The following table holds the maximum zone-centre phonon frequency without LO shift, minimum direct gap and density of 8 crystals of space group Cmmm. The values come from calculations in VASP 6.6.1 with PBEsol.

```
crystal    max. phonon at Γ, no LO shift (cm⁻¹)  minimum direct gap (eV)  density (g/cm³)
Sr2OF2                                      511                    3.057             4.55
YAlIn2N4                                    597                    0.477             7.00
TlAsI4                                      178                    0.492             5.37
Cs5Br2Cl3                                   135                    4.689             4.34
TlBiBr4                                     157                    1.187             5.23
CaMgC4                                     1946                    2.473             2.10
Ti3SiO8                                     820                    1.530             4.27
TlSbI4                                      148                    0.627             5.19
```

The density ranges from 2.10 g/cm³ for CaMgC4 to 7.00 g/cm³ for YAlIn2N4. The density and the minimum direct gap tend to move in opposite directions: where the density is higher, the minimum direct gap is mostly smaller. Sr2OF2 and Ti3SiO8 depart from this tendency. The density of Sr2OF2 is higher (4.55 g/cm³ against 4.27 g/cm³), but its minimum direct gap is larger (3.057 eV against 1.530 eV). Cs5Br2Cl3 and CaMgC4 form another exception. Of the two, Cs5Br2Cl3 has the higher density, 4.34 g/cm³ against 2.10 g/cm³, but its minimum direct gap of 4.689 eV is larger than the 2.473 eV of CaMgC4. The density of Cs5Br2Cl3, 4.34 g/cm³, is close to that of Ti3SiO8, 4.27 g/cm³. Their minimum direct gaps differ clearly: 4.689 eV against 1.530 eV.